The table below lists the lattice parameter a and formation energy of 12 crystals of space group P-3m1 that contain nitrogen, which I calculated with r2SCAN in the unnamed plane-wave code. The mean atomic mass follows from the formula alone and is not a result of the calculations.

\begin{tabular}{lrrr}
\hline
crystal & a (Å) & mean atomic mass (u) & formation energy (eV/atom) \\
\hline
HfTaN2 & 2.999 & 97 & -1.2230 \\
ZrWN2 & 2.938 & 76 & -0.8637 \\
HfTiTaN3 & 3.105 & 75 & -1.6031 \\
Hf2TiCN2 & 3.176 & 74 & -1.6520 \\
MnAg2N2 & 2.939 & 60 & 0.1960 \\
Nb3Mo3C2N4 & 2.944 & 54 & -0.4858 \\
ZrMoN2 & 2.966 & 54 & -0.9419 \\
Zr3CN2 & 3.278 & 52 & -1.6879 \\
YAlInN3 & 3.237 & 45 & -0.9165 \\
Ti3Mo3C2N4 & 2.937 & 43 & -0.7039 \\
MnCu2N2 & 2.884 & 42 & 0.0936 \\
Sc5AlN6 & 3.135 & 28 & -2.0267 \\
\hline
\end{tabular}

Of the crystals in the table, MnAg2N2 has the highest formation energy (0.1960 eV/atom) and Sc5AlN6 the lowest (-2.0267 eV/atom). In general, the formation energy is lower where the lattice parameter a is larger, though not in every case. For YAlInN3 and HfTiTaN3, the trend is reversed: YAlInN3 has the larger lattice parameter a of the two (3.237 Å and 3.105 Å), but the formation energy of YAlInN3 (-0.9165 eV/atom) is higher than that of HfTiTaN3 (-1.6031 eV/atom). A similar lattice parameter a does not imply a similar formation energy, as MnAg2N2 and Ti3Mo3C2N4 show: their lattice parameters a are 2.939 Å and 2.937 Å, their formation energies 0.1960 eV/atom and -0.7039 eV/atom. Separating the 3 crystals that contain hafnium from the rest gives mean formation energies of -1.4927 eV/atom and -0.8152 eV/atom, respectively.